## Table of minimum direct gap, electron affinity and ionisation energy for films that contain indium

For 14 films that contain indium, minimum direct gap, electron affinity and ionisation energy were computed using PBEsol in SIESTA, and the results are collected below. Relaxation of the structures was done separately, with PBE, before the runs listed here.

```
crystal           crystal structure    film  minimum direct gap (eV)  electron affinity (eV)  ionisation energy (eV)
In5AsP4(100)                   Imm2   4.2 Å                     1.83                   3.448                    5.28
ScZnInO4(11-20)                 R3m   6.9 Å                     1.77                   3.654                    5.42
In2TeS(100)                  Pmn2_1   4.3 Å                     1.39                   4.330                    5.45
YAl2InN4(11-20)                P3m1   8.5 Å                     1.38                   2.927                    4.30
Al2GaIn2Sb5(100)               Imm2   4.5 Å                     1.33                   3.634                    4.90
AlIn4SbP4(010)                   Cm   8.4 Å                     1.27                   3.828                    5.09
Ga3InAs4(010)                    Cm   6.2 Å                     0.94                   4.308                    5.24
In2MoO6(001)               P4_2/mnm   4.8 Å                     0.88                   4.259                    5.00
GaInP2(11-20)                   R3m   6.1 Å                     0.73                   4.712                    5.29
YInB2N4(010)                     Cm   4.3 Å                     0.72                   3.430                    4.04
GaInAsN(11-20)                 P3m1   5.6 Å                     0.67                   4.525                    4.78
GaInAs2(100)                     C2  21.1 Å                     0.42                   4.436                    4.85
GaInSbP(11-20)                  R3m   6.4 Å                     0.30                   4.603                    4.81
InBPN(11-20)                    R3m   8.5 Å                     0.18                   4.554                    4.72
```

At 4.712 eV, the electron affinity of GaInP2(11-20) is the largest in the set, while YAl2InN4(11-20) sits at the bottom with 2.927 eV. In general, the electron affinity falls as the minimum direct gap rises, with a few departures. Not every pair fits. In2TeS(100) has 1.39 eV for the minimum direct gap and YInB2N4(010) has 0.72 eV, but the electron affinity of In2TeS(100) (4.330 eV) is larger than that of YInB2N4(010) (3.430 eV). With minimum direct gaps of 0.73 eV and 0.72 eV, GaInP2(11-20) and YInB2N4(010) are close, but their electron affinities of 4.712 eV and 3.430 eV are not.